### Computed entropy at 298 K and Debye temperature for crystals of three elements

We calculated the entropy at 298 K and Debye temperature of 12 crystals of three elements with PBEsol, running the calculations in VASP. The table gathers the results.

| crystal | structure | entropy at 298 K (J/(K·mol of atoms)) | elastic Debye temperature (K) |
|---|---|---|---|
| CsAu3Se2 | P-3m1 | 52.75 | 94.0 |
| InTlTe2 | I4/mcm | 53.86 | 150.7 |
| Cd2TeSe | Cm | 45.83 | 165.9 |
| Li2MgAg3 | P-3m1 | 35.61 | 222.0 |
| Y3Ag2Ir | P-3m1 | 45.05 | 245.0 |
| BaFe2As2 | I4/mmm | 32.05 | 322.1 |
| LaAlSi | I4_1md | 28.68 | 409.0 |
| ScAlRh2 | P4/mmm | 27.58 | 445.0 |
| NiRu2Mo | P-6m2 | 32.78 | 461.1 |
| CdGeN2 | R-3m | 21.86 | 481.4 |
| HfGeO4 | I4_1md | 18.59 | 538.2 |
| TiInN2 | P4/mmm | 22.38 | 579.2 |

For entropy at 298 K, the table runs from 18.59 J/(K·mol of atoms) for HfGeO4 up to 53.86 J/(K·mol of atoms) for InTlTe2. As a rough rule, crystals with a higher entropy at 298 K tend to have a lower Debye temperature. The trend breaks for NiRu2Mo and LaAlSi: NiRu2Mo has a higher entropy at 298 K (32.78 J/(K·mol of atoms), against 28.68 J/(K·mol of atoms) for LaAlSi), but the Debye temperature of NiRu2Mo is higher, at 461.1 K against 409.0 K.